## Computed values: mean nearest-neighbour distance, shear modulus, Debye temperature and density of crystals that contain arsenic

The table below lists the mean nearest-neighbour distance, shear modulus, Debye temperature and density of 9 crystals that contain arsenic, all calculated with SevenNet-0 in SevenNet.

```
crystal            mean nearest-neighbour distance (Å)  shear modulus (GPa)  elastic Debye temperature (K)  density (g/cm³)
Mg3AsP (Cmme)                                     2.63                   31                         400.50              2.6
Al3As2P (Imm2)                                    2.41                   37                         399.53              3.2
Al3SbAs2 (Cm)                                     2.51                   25                         291.01              3.8
GaAs (rock salt)                                  2.68                   31                         277.71              6.2
SrMnNiAs2 (I-4m2)                                 2.57                   23                         239.85              6.1
PtAs2 (Pa-3)                                      2.48                   26                         204.32             10.3
Zn2SiSnAs4 (Ama2)                                 2.44                   14                         195.33              4.9
AlGa3Bi2As2 (Cm)                                  2.55                   16                         177.60              5.9
GaAs (NiAs type)                                  2.71                    5                         118.24              6.1
```

Among these crystals, Al3As2P has the highest shear modulus (37 GPa). The lowest value, 5 GPa, is found for GaAs (NiAs type). One trend stands out: when the Debye temperature is higher, the shear modulus is in most cases higher too. Exceptions do occur, such as Mg3AsP compared with Al3As2P. With 400.50 K against 399.53 K, Mg3AsP has the higher Debye temperature, but its shear modulus (31 GPa) is lower than that of Al3As2P (37 GPa). If we average separately, the 3 crystals that contain gallium reach a mean shear modulus of 17 GPa, and the rest reach 26 GPa.